### Computed maximum shift of a host atom and density of states near the Fermi level for silicon vacancies

Listed here are the maximum shift of a host atom and density of states near the Fermi level of 13 silicon vacancies. Each value was computed with PBE in Quantum ESPRESSO.

```
crystal      crystal structure                                                                defect  max. shift of a host atom (Å)  DOS within 0.4 eV of the Fermi level (states/eV per atom)
V6SiGe                    Pm-3                                          Si vacancy, cell of 31 atoms                           0.07                                                       1.25
LaFeSi                  P4/nmm                                          Si vacancy, cell of 23 atoms                           0.11                                                       1.08
TiTa2Si4Ge2                 C2      Si vacancy (next to 2 Ge, 7 Si, 2 Ta and 3 Ti), cell of 26 atoms                           0.13                                                       0.38
Ti2SiGe                   Pmmm                                          Si vacancy, cell of 31 atoms                           0.13                                                       0.74
W2Si3Ge                   Amm2                   Si vacancy (next to 5 Si and 5 W), cell of 35 atoms                           0.15                                                       0.30
Pd3Pt3Si2Ge              P-62m                                          Si vacancy, cell of 26 atoms                           0.15                                                       0.36
CaAl2Si2                 P-3m1  Si vacancy, +1% biaxial strain in the (0001) plane, cell of 29 atoms                           0.16                                                       0.22
NbPd2MoSi2              Pmn2_1            Si vacancy (next to 2 Mo, 3 Nb and 4 Pd), cell of 23 atoms                           0.19                                                       0.58
SrPtSi                   P2_13                                          Si vacancy, cell of 23 atoms                           0.19                                                       0.42
SrAuSi3                   I4mm                            Si vacancy (5-fold site), cell of 24 atoms                           0.25                                                       0.28
TaSiC2                    P3m1                                          Si vacancy, cell of 35 atoms                           0.42                                                       0.33
ZrSiC2                  Pmc2_1                                          Si vacancy, cell of 31 atoms                           1.20                                                       0.13
Si5GeC4                   Imm2                            Si vacancy (next to 3 C), cell of 29 atoms                           1.93                                                       0.08
```

The Si vacancy in Si5GeC4 has the largest maximum shift of a host atom in the table, 1.93 Å. The Si vacancy in V6SiGe has the smallest maximum shift of a host atom, 0.07 Å. A higher density of states near the Fermi level goes with a smaller maximum shift of a host atom in most cases here. An exception is the Si vacancy in NbPd2MoSi2. It has a higher density of states near the Fermi level than the Si vacancy in W2Si3Ge (0.58 states/eV per atom and 0.30 states/eV per atom), yet a larger maximum shift of a host atom (0.19 Å and 0.15 Å). Averaged over the 3 crystals that contain carbon, the maximum shift of a host atom is 1.18 Å. For the others it is 0.15 Å.